The table below collects the bulk modulus, Debye temperature and density of states near the Fermi level of 11 crystals of space group P-62m, all of which were calculated at the PBEsol level with the unnamed code.

```
crystal,bulk modulus (GPa),elastic Debye temperature (K),DOS within 0.2 eV of the Fermi level (states/eV per atom)
TiRuGe,203.09,430.32,0.64
TiPdSi,181.67,485.35,0.56
Zr3Al3PdRh2,155.61,339.53,0.51
Zr3Al3Ag2Pd,131.91,378.46,0.52
YAgGe,96.14,338.88,0.15
YCdPd,93.23,210.79,0.73
TiNiSi,187.97,603.19,0.64
ScIrSb,158.97,286.80,0.57
YAgSn,84.01,284.47,0.16
Fe6Ge2B,199.21,491.25,0.55
TiNiGe,175.42,479.15,0.66
```

The data suggest that the bulk modulus is generally higher in crystals whose Debye temperature is higher. A counterexample is provided by TiPdSi, whose Debye temperature is higher than that of TiRuGe (485.35 K against 430.32 K) while its bulk modulus is lower (181.67 GPa against 203.09 GPa).

The comparison of Zr3Al3Ag2Pd with ScIrSb also breaks the pattern: with 378.46 K against 286.80 K, Zr3Al3Ag2Pd has the higher Debye temperature of the two, while its bulk modulus (131.91 GPa) is lower than that of ScIrSb (158.97 GPa). At one end of the range of Debye temperatures stands TiNiSi with 603.19 K, at the other YCdPd with 210.79 K.